Listed below are the minimum direct gap and formation energy of 15 crystals that contain selenium, as calculated with r2SCAN using GPAW. Mean atomic masses were obtained from the chemical formulas rather than from the calculations.

```
crystal     structure  minimum direct gap (eV)  mean atomic mass (u)  formation energy (eV/atom)
Zn4Se3S          P3m1                     2.00                 66.31                      -0.879
Pb8TeSe7         C2/m                     0.57                146.12                      -0.645
SrMgSe2        P4/mmm                     1.60                 67.47                      -1.748
Cs2SeBr6        Fm-3m                     2.36                 91.58                      -1.227
GeSn3Se4          R3m                     0.21                 93.08                      -0.345
Ge3Te2Se         C2/m                     0.22                 92.01                      -0.038
ZnIn2Se4         Aem2                     1.39                 87.27                      -0.749
MgPbSe2        I4/mcm                     0.30                 97.36                      -0.914
Zn4TeSe3         P3m1                     1.05                 78.25                      -0.757
Zn5HgSe6           Pm                     1.16                 83.44                      -0.743
Zn7HgTe7Se         Pm                     1.01                101.90                      -0.533
Cs2Se            Fdd2                     2.54                114.93                      -1.217
Cs4TiSe4        P-43m                     2.51                 99.49                      -1.441
CdPbSe2        I4/mcm                     0.27                119.39                      -0.570
Mg3Cd3SeS5       P3m1                     2.06                 54.12                      -1.206
```

The minimum direct gaps and formation energies in the table are broadly anticorrelated: crystals with a larger minimum direct gap mostly show a lower formation energy. Counter to this tendency, the formation energy of Zn5HgSe6 (-0.743 eV/atom) is higher than that of MgPbSe2 (-0.914 eV/atom), even though the minimum direct gap of Zn5HgSe6 is larger (1.16 eV vs 0.30 eV). The tendency is also not followed by Cs2Se and SrMgSe2. A larger minimum direct gap is computed for Cs2Se (2.54 eV) than for SrMgSe2 (1.60 eV), whereas the formation energy of Cs2Se, -1.217 eV/atom, is higher than that of SrMgSe2, -1.748 eV/atom.